### Minimum direct gap, volume per atom and density of crystals of four elements from calculation

We calculated the minimum direct gap, volume per atom and density of 15 crystals of four elements with PBE+D3(BJ), using SIESTA, and collect the results in the table below.

```
crystal	structure	minimum direct gap (eV)	volume per atom (Å³)	density (g/cm³)
ZnCdP2S6	C2	2.49	20.67	3.47
Al2Ga2InSb5	Imm2	0.36	30.53	4.99
Na2Bi2SO3	Imm2	1.62	20.09	5.62
HgPbTeSe	P3m1	0.71	38.16	6.68
Na2BeSiO4	Pc	4.83	10.69	2.86
Bi2IClO2	Pmn2_1	2.16	22.18	7.64
Ga7SbAs2P4	Cm	0.72	22.40	4.68
K2Mg2BiSb	P4mm	0.98	31.70	3.99
Mg2GeSnO6	R3	2.26	10.75	5.19
MgZnGe2O6	R3	2.75	10.18	5.40
Ba2LaSbO6	C2/m	3.34	16.50	6.35
Cs2InAgF6	Fm-3m	2.00	19.12	5.23
Ga5InAs5P	Cm	0.32	23.69	5.08
Al7SbAs2P4	Cm	0.73	22.27	3.11
Ba3ZnP2S	P4/mmm	0.92	32.61	4.16
```

For the majority of entries, a crystal whose volume per atom is larger than that of another has a smaller minimum direct gap. For K2Mg2BiSb and Ga7SbAs2P4 the trend is reversed: K2Mg2BiSb has the larger volume per atom of the two (31.70 Å³ against 22.40 Å³), while its minimum direct gap is larger (0.98 eV against 0.72 eV). The volume per atom of Na2BeSiO4 (10.69 Å³) is close to that of Mg2GeSnO6 (10.75 Å³), while the minimum direct gap of Na2BeSiO4 (4.83 eV) departs clearly from that of Mg2GeSnO6 (2.26 eV). Of all entries, the minimum direct gap is largest for Na2BeSiO4, at 4.83 eV, and smallest for Ga5InAs5P, at 0.32 eV. The 6 crystals that contain oxygen have a mean minimum direct gap of 2.83 eV, compared with 1.03 eV for the remaining crystals.